## Table of minimum direct gap and ionisation energy for films that contain silicon

This entry covers 8 films that contain silicon. Their minimum direct gap and ionisation energy come from PBE+D3 calculations run in VASP. The structures used here come from an earlier relaxation with PBE.

```
crystal        crystal structure              film  minimum direct gap (eV)  ionisation energy (eV)
Si3C(11-20)                  R3m             3.4 Å                    1.068                     5.0
Si2PbC3(100)                Imm2             9.8 Å                    0.554                     5.0
SiC(110)             zinc blende  10.8 Å, H-capped                    1.906                     5.1
MgSiO3(10-11)                R-3             8.0 Å                    3.109                     5.5
Si3N4(0001)               P6_3/m             7.3 Å                    1.846                     5.8
SiGeN2O(010)                  Cm             9.0 Å                    1.913                     6.5
SiO2(100)               P4_12_12            10.2 Å                    2.195                     7.1
SiCO4(110)                C222_1            13.5 Å                    3.117                     8.7
```

With an ionisation energy of 5.0 eV, Si2PbC3(100) is very close to SiC(110) at 5.1 eV. In minimum direct gap, however, the two are well apart, at 0.554 eV and 1.906 eV. As a rule, the ionisation energy and the minimum direct gap go up together here, though not in every case.

It does not hold for SiGeN2O(010) and MgSiO3(10-11). Here the crystal with the higher ionisation energy, SiGeN2O(010) (6.5 eV against 5.5 eV), is also the one whose minimum direct gap is smaller (1.913 eV against 3.109 eV). For the 4 crystals that contain oxygen, the mean ionisation energy is 6.9 eV, while the other crystals average 5.2 eV.